## Minimum direct gaps of crystals that contain silicon

This screening covered 11 crystals that contain silicon. Their minimum direct gaps were computed with GLLB-SC in GPAW and are collected in the table. The crystal structures used here had been relaxed beforehand with r2SCAN. The mean atomic mass is not a calculated result. It follows directly from the chemical formula.

| crystal | minimum direct gap (eV) | mean atomic mass (u) |
|---|---|---|
| SiO2 (Fd-3m) | 10.2 | 20.03 |
| Si3N4 (Fd-3m) | 5.9 | 20.04 |
| SiGe7 (P-4m2) | 0.7 | 67.06 |
| Si7PbC8 (P3m1) | 1.1 | 31.24 |
| SiSe2 (P6_222) | 2.0 | 62.01 |
| Si5Ge7P16 (P1) | 0.8 | 40.87 |
| SiC (Cm) | 1.6 | 20.05 |
| SiGe5 (Imm2) | 0.9 | 65.21 |
| RuSi (P2_13) | 0.4 | 64.58 |
| Si5GeN8 (Cc) | 6.6 | 23.22 |
| SiSe2 (I-42d) | 4.3 | 62.01 |

On the whole, the higher the mean atomic mass, the smaller the minimum direct gap. The trend has exceptions. SiSe2 (I-42d) has a higher mean atomic mass than Si7PbC8 (62.01 u against 31.24 u), yet its minimum direct gap, 4.3 eV, is larger than that of Si7PbC8, 1.1 eV.

SiO2 has the largest minimum direct gap in the set, at 10.2 eV, while the smallest minimum direct gap belongs to RuSi, at 0.4 eV. With almost equal mean atomic mass, 20.03 u for SiO2 and 20.05 u for SiC, the two crystals still differ clearly in minimum direct gap: 10.2 eV and 1.6 eV.